Using PBE as implemented in VASP, the maximum atomic spin moment, density and volume per atom were computed for 7 crystals of space group Cm. The table summarizes these values. The mean atomic mass is not a result of the calculations. It follows directly from the chemical formula.

```json
[
  {"crystal": "Fe3NiP4", "max. spin moment of an atom (μB)": 0.80, "density (g/cm³)": 6.43, "mean atomic mass (u)": 44, "volume per atom (Å³)": 11.3},
  {"crystal": "Hf2Ta3CrC6", "max. spin moment of an atom (μB)": 2.09, "density (g/cm³)": 12.49, "mean atomic mass (u)": 85, "volume per atom (Å³)": 11.3},
  {"crystal": "MgZn2CuO4", "max. spin moment of an atom (μB)": 0.59, "density (g/cm³)": 4.79, "mean atomic mass (u)": 35, "volume per atom (Å³)": 12.2},
  {"crystal": "Ta2AlCo8Ir", "max. spin moment of an atom (μB)": 1.21, "density (g/cm³)": 11.82, "mean atomic mass (u)": 88, "volume per atom (Å³)": 12.3},
  {"crystal": "NbVMoO6", "max. spin moment of an atom (μB)": 1.82, "density (g/cm³)": 5.13, "mean atomic mass (u)": 37, "volume per atom (Å³)": 12.1},
  {"crystal": "FeNi", "max. spin moment of an atom (μB)": 2.70, "density (g/cm³)": 8.39, "mean atomic mass (u)": 57, "volume per atom (Å³)": 11.3},
  {"crystal": "Co2HgO3", "max. spin moment of an atom (μB)": 2.65, "density (g/cm³)": 7.08, "mean atomic mass (u)": 61, "volume per atom (Å³)": 14.3}
]
```

As a rule, though not without exceptions, the crystals whose density is higher are also those whose mean atomic mass is higher. A case that does not fit is that of Hf2Ta3CrC6 and Ta2AlCo8Ir. The density is 12.49 g/cm³ for Hf2Ta3CrC6 and 11.82 g/cm³ for Ta2AlCo8Ir, and the mean atomic mass is 85 u and 88 u, so the crystal with the higher density here has the lower mean atomic mass. The atoms of Ta2AlCo8Ir occupy more room than those of Hf2Ta3CrC6, at 12.3 Å³ against 11.3 Å³ per atom. This is why Ta2AlCo8Ir is less dense even though its atoms are heavier.

Not all of these crystals are necessarily obtainable in practice, since calculations like these cannot show that, and some exist only on paper.